Calculated work function and mean nearest-neighbour distance of films that contain lithium

Calculations with PBE in CP2K 2026.2 provided the work function and mean nearest-neighbour distance of 16 films that contain lithium, which are presented in the following table.

```
crystal,crystal structure,film,work function (eV),mean nearest-neighbour distance (Å)
LiPb(110),CsCl type,12.6 Å,3.8,3.0950
Li3Y2(11-20),–,"8 Å, Y at the surface",3.1,3.0572
Li5Sc2(110),–,"11 Å, Sc at the surface",3.1,3.0245
Sr2LiAg3(110),–,"8 Å, Li at the surface",2.6,2.9626
Li5Mg2(110),–,"11 Å, Mg at the surface",3.6,2.8769
Li5Sn2(0001),R-3m,19.8 Å,3.5,2.8598
LiAg2(0001),P-3m1,13.6 Å,4.0,2.7536
Li2Au5(100),C2/m,9.4 Å,4.2,2.7348
LiHf3Ge2(101),–,"8 Å, Li at the surface",3.8,2.7142
Li2Y3Ga4(11-20),–,"13 Å, Li at the surface",3.7,2.6974
Li3Ag2(11-20),–,"8 Å, Ag at the surface",4.1,2.6792
LiAu(0001),–,"10 Å, Au at the surface",4.6,2.6226
LiZn(111),Fd-3m,3.5 Å,3.7,2.5930
LiPd(110),CsCl type,10.4 Å,3.9,2.5644
LiCdNi2P2(100),–,"8 Å, Cd at the surface",4.5,2.3564
LiNiP(100),–,"8 Å, Li at the surface",4.4,2.3192
```

On the whole, a larger mean nearest-neighbour distance is accompanied by a smaller work function. An exception is Li2Au5(100). Its mean nearest-neighbour distance (2.7348 Å) is larger than that of LiZn(111) (2.5930 Å), yet its work function, 4.2 eV, is larger than the 3.7 eV of LiZn(111).